Calculations with WC in SIESTA 5.4.2 give the densities of states near the Fermi level of the 14 crystals of three elements listed here. All structures used here had previously been relaxed with PBE+D3(BJ). Mean atomic masses are given for reference. They follow from the chemical formulas and are not results of the calculations.

```
crystal,structure,DOS within 0.2 eV of the Fermi level (states/eV per atom),mean atomic mass (u)
VReS4,P-6m2,0.817,60.90
TaBiSe4,P-6m2,0.750,117.64
VPtTe4,P2/m,0.636,126.07
VPtSe4,P2/m,0.529,93.65
VSnS4,P-6m2,0.503,49.65
PtSnTe4,P-3m1,0.463,137.36
ReMoS4,Pm,0.462,68.40
CoNiO4,R-3m,0.400,30.27
VMoS4,P-6m2,0.391,45.86
VWS4,P-6m2,0.380,60.50
NbSnS4,P3m1,0.378,56.64
HfVS4,P-6m2,0.337,59.61
InB3N4,Pmm2,0.119,25.41
ScB3N4,Pmm2,0.102,16.68
```

The density of states near the Fermi level ranges from 0.102 states/eV per atom for ScB3N4 to 0.817 states/eV per atom for VReS4. The density of states near the Fermi level generally follows the mean atomic mass. A higher mean atomic mass usually comes with a higher density of states near the Fermi level, though not in every case.

The trend does not hold everywhere. Compared with VReS4, PtSnTe4 has a higher mean atomic mass (137.36 u against 60.90 u), but its density of states near the Fermi level is lower (0.463 states/eV per atom against 0.817 states/eV per atom). VReS4 and VWS4 have nearly the same mean atomic mass (60.90 u and 60.50 u) but clearly different values of the density of states near the Fermi level: 0.817 states/eV per atom and 0.380 states/eV per atom.